Listed below are the band gaps of 9 crystals that contain indium. The numbers come from calculations with PBE as the method and FLEUR as the code. Lattice and atomic positions were taken from an earlier relaxation carried out with rev-vdW-DF2. The column of mean atomic mass comes from the formula, not from the calculations.

| crystal | structure | band gap (eV) | mean atomic mass (u) |
|---|---|---|---|
| InPbH2N | P-6m2 | 0.0 | 67.61 |
| GaInBr2Cl2 | C2/m | 1.8 | 69.21 |
| InBr | Cmcm | 1.1 | 97.36 |
| InBN2 | P-6m2 | 0.0 | 38.41 |
| InGeBiTe4 | R3m | 0.0 | 129.55 |
| ScInGe2Te5 | P3m1 | 0.0 | 104.78 |
| CaInH2N | P-6m2 | 0.6 | 34.18 |
| InGe2BiTe5 | P3m1 | 0.2 | 123.01 |
| In2Ge2O5 | P-3m1 | 0.3 | 50.54 |

Between the mean atomic mass and the band gap, no consistent trend can be seen here. For the 4 crystals that contain germanium, the band gap averages 0.1 eV. The others average 0.7 eV.

Not all of the crystals here are known to be makeable. Some exist only on paper, and the calculations do not settle the question.